For 8 crystals that contain tantalum, the bulk modulus, formation energy and shear modulus were calculated with MACE-MPA-0, using MACE 0.3.16, and the results are collected in the following table.

\begin{tabular}{lrrr}
\hline
crystal & bulk modulus (GPa) & formation energy (eV/atom) & shear modulus (GPa) \\
\hline
Li2TaNbO6 (Pmm2) & 100.5 & -2.697 & 53.1 \\
NaLiTa2O6 (Cmmm) & 144.2 & -2.793 & 104.0 \\
Ta2VWSi6Ge2 (I4mm) & 176.9 & -0.315 & 118.6 \\
TaAlCo5Ru (Pmm2) & 198.5 & -0.201 & 76.3 \\
TaNbMo2P4 (Pmm2) & 220.0 & -0.784 & 128.2 \\
Zr3Ta2CrC6 (P3m1) & 281.6 & -0.625 & 175.1 \\
Ta3NbC2 (P2\_1/m) & 283.3 & -0.611 & 122.2 \\
Ta3NbC4 (C2/c) & 372.0 & -0.618 & 207.5 \\
\hline
\end{tabular}

The shear modulus ranges from 53.1 GPa for Li2TaNbO6 to 207.5 GPa for Ta3NbC4. A tendency can be seen in the table: where the shear modulus is higher, the bulk modulus is usually higher too. If NaLiTa2O6 is compared with TaAlCo5Ru, the tendency is seen to be reversed. The shear modulus of NaLiTa2O6 (104.0 GPa) is higher than that of TaAlCo5Ru (76.3 GPa), whereas its bulk modulus (144.2 GPa) is lower than that of TaAlCo5Ru (198.5 GPa). For the 3 crystals that contain carbon, the shear modulus averages 168.3 GPa. The remaining crystals average 96.0 GPa.